The table below holds the surface energy, work function and mean nearest-neighbour distance for 6 films with (110) faces. All values are computed with PBE in the unnamed plane-wave code.

| crystal | crystal structure | film | surface energy (J/m²) | work function (eV) | mean nearest-neighbour distance (Å) |
|---|---|---|---|---|---|
| PbBi(110) | P4/mmm | 7.5 Å | 0.35 | 3.9 | 3.438 |
| In2TeSe(110) | P4/mmm | 15.3 Å | 0.17 | 4.3 | 2.962 |
| NbRuSb(110) | half-Heusler | 10.9 Å | 1.80 | 4.1 | 2.589 |
| TiCu(110) | P4/nmm | 8.8 Å | 1.81 | 4.3 | 2.560 |
| TaVC2(110) | P4/mmm | 4.4 Å | 1.53 | 3.5 | 2.072 |
| Fe3CoB2(110) | Fmm2 | 7.2 Å | 2.62 | 4.3 | 2.046 |

On the whole, a larger mean nearest-neighbour distance goes with a lower surface energy in this table. Against this tendency, the surface energy of PbBi(110) (0.35 J/m²) is higher than that of In2TeSe(110) (0.17 J/m²), although PbBi(110) has a larger mean nearest-neighbour distance (3.438 Å against 2.962 Å).